**Density and volume per atom of elemental crystals: calculated values**

The following table gives calculated values of the density and volume per atom for 10 elemental crystals. All calculations were carried out with PBE in VASP 6.6.1.

| crystal | structure | density (g/cm³) | volume per atom (Å³) |
|---|---|---|---|
| Sr | Fm-3m | 2.1 | 70.6 |
| La | Immm | 6.2 | 37.2 |
| Sn | P6_122 | 5.5 | 36.0 |
| Tm | bcc | 8.2 | 34.0 |
| Mg | Cmcm | 1.8 | 23.0 |
| Si | Fddd | 2.5 | 18.5 |
| Mo | Cmce | 8.7 | 18.4 |
| Mo | Cmmm | 9.3 | 17.2 |
| Mo | C2/c | 9.9 | 16.1 |
| Be | Pmmm | 1.5 | 9.9 |

The highest density in the table was that of Mo (C2/c), 9.9 g/cm³, and the lowest was that of Be, 1.5 g/cm³. The volume per atom and the density did not show any clear connection here. The density of a crystal is its mean atomic mass divided by its volume per atom. With the mass in u and the volume in Å³, the quotient was multiplied by 1.6605 to express it in g/cm³. A similar volume per atom did not mean a similar density. The crystals Si and Mo (Cmce) had a volume per atom of 18.5 Å³ and 18.4 Å³, but a density of 2.5 g/cm³ and 8.7 g/cm³.